This page collects the electron affinity and band gap of 7 sheets that contain sulfur, as calculated with LDA in GPAW. For the structures, we used geometries relaxed with PBE+D3(BJ).

| crystal | form | electron affinity (eV) | band gap (eV) |
|---|---|---|---|
| In3Se2S | single layer | 4.53 | 1.581 |
| Bi2S3 | turned 180°, S over S | 5.62 | 0.821 |
| PtS2 | 3 layers | 5.14 | 0.463 |
| Li3AlGa2S6 | 2 layers | 4.73 | 2.135 |
| ZrSnS4 | 2 layers | 6.65 | 0.000 |
| ZrHf2Se3S3 | 3 layers | 5.47 | 0.396 |
| ZrHf2TiS8 | single layer | 5.85 | 0.483 |

The electron affinity is largest for ZrSnS4 and smallest for In3Se2S, at 6.65 eV and 4.53 eV respectively. Broadly speaking, crystals whose band gap is larger mostly have a smaller electron affinity. This does not hold for Bi2S3 and PtS2. The band gap of Bi2S3 is larger (0.821 eV against 0.463 eV), but its electron affinity of 5.62 eV is larger than the 5.14 eV of PtS2. Likewise, ZrHf2TiS8 and ZrHf2Se3S3 do not follow the trend. The band gap of ZrHf2TiS8 is larger, at 0.483 eV against 0.396 eV for ZrHf2Se3S3, yet the electron affinity of ZrHf2TiS8, 5.85 eV, is larger than that of ZrHf2Se3S3, 5.47 eV. Taking only the 3 crystals that contain zirconium, the mean electron affinity is 5.99 eV. For the others it is 5.00 eV.